This table contains 9 single layers. Their energy above the bulk, band gap and mean nearest-neighbour distance were computed in GPAW with r2SCAN+D3(BJ).

| crystal | energy above the bulk (J/m²) | band gap (eV) | mean nearest-neighbour distance (Å) |
|---|---|---|---|
| As2TeC2 | 0.541 | 0.00 | 2.076 |
| NbS2 | 0.433 | 0.00 | 2.474 |
| NbRhTe2Se2 | 0.421 | 0.19 | 2.575 |
| TiSe2 | 0.420 | 0.00 | 2.550 |
| GeSnBi4Se8 | 0.337 | 0.00 | 2.815 |
| BiSbTeSe2 | 0.326 | 1.14 | 2.895 |
| GeSeS | 0.316 | 0.40 | 2.463 |
| ZrSnSe2S2 | 0.299 | 0.19 | 2.597 |
| GaInTe2 | 0.240 | 1.77 | 2.677 |

A tendency is seen for the energy above the bulk to fall as the band gap rises: a larger band gap mostly goes with a lower energy above the bulk. One exception is given by NbRhTe2Se2, whose band gap (0.19 eV) is larger than that of GeSnBi4Se8 (0.00 eV) while its energy above the bulk (0.421 J/m²) is higher than that of GeSnBi4Se8 (0.337 J/m²). A further exception is found for BiSbTeSe2 and ZrSnSe2S2: the band gap of BiSbTeSe2 is larger (1.14 eV against 0.19 eV), yet its energy above the bulk is higher (0.326 J/m² against 0.299 J/m²). The lowest energy above the bulk was calculated for GaInTe2 and the highest for As2TeC2, with values of 0.240 J/m² and 0.541 J/m² respectively.